## A survey of volume per atom and density of states near the Fermi level in crystals of two elements

Listed below are 8 crystals of two elements together with their volume per atom and density of states near the Fermi level, as calculated with LDA in SIESTA 5.4.2. It should be kept in mind that the mean atomic mass follows from the formula alone and is not a computed result.

\begin{tabular}{lrrrr}
\hline
crystal & structure & mean atomic mass (u) & volume per atom (Å³) & DOS within 0.2 eV of the Fermi level (states/eV per atom) \\
\hline
Mo2N & R-3m & 68.6 & 11.6 & 0.56 \\
CuS & P4\_2/mmc & 47.8 & 17.1 & 0.36 \\
GaS & rock salt & 50.9 & 17.3 & 0.39 \\
InAg & WC type & 111.3 & 19.3 & 0.27 \\
ZrSe & WC type & 85.1 & 19.3 & 0.10 \\
In2O & Pn-3m & 81.9 & 21.0 & 0.52 \\
TlAs & CsCl type & 139.7 & 23.2 & 0.60 \\
Ge2Te & Cmcm & 91.0 & 27.0 & 0.15 \\
\hline
\end{tabular}

The volume per atom and the mean atomic mass broadly go together: where the volume per atom is larger, the mean atomic mass is usually higher as well. A counterexample is provided by In2O and InAg. With a volume per atom of 21.0 Å³, In2O lies above InAg at 19.3 Å³, but its mean atomic mass, at 81.9 u, is lower than the 111.3 u found for InAg. The volume per atom spans a range from 11.6 Å³ for Mo2N to 27.0 Å³ for Ge2Te.